### Computed elastic constant C12 and transverse speed of sound in crystals of three elements

For 14 crystals of three elements, the elastic constant C12 and transverse speed of sound were calculated with PET-MAD-S 1.6, using UPET. The values are collected below.

```
crystal   structure  C12 (GPa)  transverse speed of sound (km/s)
GeSn4Te5       R-3m         17                              1.91
Hg4Te3S       P-4m2         24                              1.22
MgZnSe2       P-4m2         25                              2.32
Mg3CdTe4      P-43m         32                              1.65
Si4Ge5Sn        I-4         44                              3.13
MgHg4S5         I-4         45                              1.44
MgCd4S5         I-4         49                              1.94
LaZn3Si2     P6/mmm         65                              2.16
In5AuS8       F-43m         65                              2.01
V2SiC          R-3m         85                              4.52
GaCuO2         R-3m         89                              3.29
GaInO3     P6_3/mmc        151                              3.56
TiNbN2          R3m        176                              2.75
Nb5CN4         R-3m        195                              3.33
```

No crystal here has an elastic constant C12 above that of Nb5CN4, which is 195 GPa, and none has one below that of GeSn4Te5, which is 17 GPa. As a tendency, the crystals with the higher elastic constants C12 are also those with the higher transverse speeds of sound, with some exceptions. This does not hold for In5AuS8 against Si4Ge5Sn. With 65 GPa its elastic constant C12 is higher than the 44 GPa of Si4Ge5Sn, but its transverse speed of sound is lower: 2.01 km/s compared with 3.13 km/s.